A table of mean nearest-neighbour distance and band gap for sheets that contain zinc

For 12 sheets that contain zinc, the following table gives the mean nearest-neighbour distance and band gap as calculated with PBEsol in GPAW.

```
crystal     mean nearest-neighbour distance (Å)  band gap (eV)
ZnGeSn2O4                                 2.011          2.510
ZnHgBr4                                   2.646          2.097
ZnSnO2                                    2.048          2.041
Zn4TeSe3                                  2.519          1.645
ZnSnI4Br2                                 2.720          1.199
ZnSnI5Br                                  2.744          0.954
Zn3SiGe2S9                                2.304          0.000
ZnGeS3                                    2.348          0.000
ZnGeSe3                                   2.515          0.000
ZnIn2S4                                   2.414          0.000
Zn2FeO6                                   1.883          0.000
ZnIn2O4                                   2.036          0.000
```

Of all the crystals in the table, ZnSnI5Br has the largest mean nearest-neighbour distance at 2.744 Å, while Zn2FeO6 has the smallest mean nearest-neighbour distance at 1.883 Å. In this table, the band gap and the mean nearest-neighbour distance show no clear relation to each other.